For this table we took 14 point defects in crystals that contain selenium and ran PET-OMat-S+D3(BJ) calculations in UPET to get their distance to the site's neighbours and substitution energy.

```
crystal    crystal structure                                                                defect  mean distance to neighbours (Å)  substitution energy (eV)
Cd2HgSeS2               P3m1                                            Al-doped, cell of 24 atoms                           2.3804                      -1.5
CdHgSeS                  R3m                                            Zn-doped, cell of 28 atoms                           2.4267                      -0.3
WTeSe                   P3m1                                             V-doped, cell of 36 atoms                           2.5082                      -0.6
ZrHfSe4                P-3m1                                             P-doped, cell of 36 atoms                           2.5426                       1.9
Ga2TeSe                P-6m2                                            Ge-doped, cell of 32 atoms                           2.6150                       0.8
Ga4TeSe3                P3m1                                            Sn-doped, cell of 32 atoms                           2.6502                       0.9
ZrHfSnSe6               P3m1                                            As-doped, cell of 36 atoms                           2.6561                       2.1
GaIn3Se3S               P3m1  Cd-doped, −1.6% biaxial strain in the (0001) plane, cell of 32 atoms                           2.6643                       0.7
In2SeS                    Pm                                            Sb-doped, cell of 32 atoms                           2.7749                       1.9
Mg4Te2SeS               Amm2                                            Br-doped, cell of 32 atoms                           2.8625                       1.0
InSe                   P-6m2                                            Bi-doped, cell of 32 atoms                           2.8682                       1.9
HfSnSe3S                P3m1                                            Te-doped, cell of 24 atoms                           2.8756                       0.8
SrMgSe2                 R-3m  Ag-doped, −1.5% biaxial strain in the (0001) plane, cell of 28 atoms                           2.9549                       4.3
CdSe               rock salt                                            Bi-doped, cell of 32 atoms                           2.9636                       2.2
```

On the whole, substitution energy and distance to the site's neighbours moved together here. Where the substitution energy was higher, the distance to the site's neighbours was mostly larger. An exception we marked was As-doped ZrHfSnSe6. Its substitution energy of 2.1 eV was higher than the 0.8 eV of Te-doped HfSnSe3S, but its distance to the site's neighbours of 2.6561 Å came out smaller than the 2.8756 Å of Te-doped HfSnSe3S.

We grouped together the 3 crystals that contain cadmium. Their substitution energy averaged 0.1 eV, while the other crystals averaged 1.4 eV. For substitution energy, the range ran from -1.5 eV for Al-doped Cd2HgSeS2 up to 4.3 eV for Ag-doped SrMgSe2. All defects were taken as neutral, with energies referred to atoms exchanged with the pure elements.